### The density, Poisson's ratio, bulk modulus and Young's modulus of crystals that contain nickel

The values in the table were not taken from experiment but calculated with SevenNet-l3i5 in SevenNet: they gave the density, Poisson's ratio, bulk modulus and Young's modulus of 9 crystals that contain nickel.

| crystal | structure | density (g/cm³) | Poisson's ratio | bulk modulus (GPa) | Young's modulus (GPa) |
|---|---|---|---|---|---|
| CoNi3 | Cu3Au type | 8.997 | 0.3117 | 240 | 270.67 |
| Ni4Pd | C2/m | 9.534 | 0.3580 | 191 | 162.33 |
| Co3Ni2Pd5 | P3m1 | 10.241 | 0.3537 | 189 | 165.56 |
| MnCoNi6 | Amm2 | 8.869 | 0.2912 | 178 | 223.39 |
| Al7Co3Ni2Pt2 | P2/m | 8.186 | 0.3957 | 178 | 111.39 |
| NiRuGe2 | P4/mmm | 9.517 | 0.4379 | 166 | 61.74 |
| Fe2NiSn | F-43m | 8.875 | 0.4416 | 146 | 51.05 |
| NiF2 | P4_2/mnm | 4.656 | 0.3475 | 118 | 107.90 |
| MgNi2Si | P6_3/mmc | 5.279 | 0.2865 | 112 | 143.99 |

The table showed a tendency for the density to be higher in crystals whose bulk modulus was higher. One exception was CoNi3. Its bulk modulus of 240 GPa was higher than the 189 GPa of Co3Ni2Pd5, but its density of 8.997 g/cm³ was lower than the 10.241 g/cm³ of Co3Ni2Pd5. Likewise, Al7Co3Ni2Pt2 did not follow the pattern. Its bulk modulus was 178 GPa, higher than the 146 GPa of Fe2NiSn, while its density was 8.186 g/cm³ and thus lower than the 8.875 g/cm³ found for Fe2NiSn. The density was highest for Co3Ni2Pd5 and lowest for NiF2, with values of 10.241 g/cm³ and 4.656 g/cm³.